## Lattice parameter a and density of states near the Fermi level for a set of crystals of space group P321

The following table covers 9 crystals of space group P321. The lattice parameter a and density of states near the Fermi level given there were calculated in VASP with PBEsol.

| crystal | a (Å) | DOS within 0.2 eV of the Fermi level (states/eV per atom) |
|---|---|---|
| LiAg2Cl6 | 6.26 | 0.54 |
| Na2LiF6 | 5.92 | 1.74 |
| LiIn2F6 | 5.49 | 0.15 |
| LiAu2F6 | 5.45 | 0.37 |
| LiAg2F6 | 5.36 | 0.45 |
| LiIn2H6 | 4.93 | 0.15 |
| LiAu2H6 | 4.65 | 0.11 |
| LiAg2H6 | 4.63 | 0.12 |
| LiCu2H6 | 4.27 | 0.12 |

The density of states near the Fermi level ranges from 0.11 states/eV per atom for LiAu2H6 to 1.74 states/eV per atom for Na2LiF6. Crystals with a larger lattice parameter a tend, on the whole, to have a higher density of states near the Fermi level as well. An exception can be seen in LiIn2F6, whose lattice parameter a (5.49 Å) is larger than that of LiAg2F6 (5.36 Å), while its density of states near the Fermi level (0.15 states/eV per atom) is lower than that of LiAg2F6 (0.45 states/eV per atom). Of the crystals in the table, 4 contain hydrogen. Their mean density of states near the Fermi level is 0.12 states/eV per atom, while that of the others is 0.65 states/eV per atom.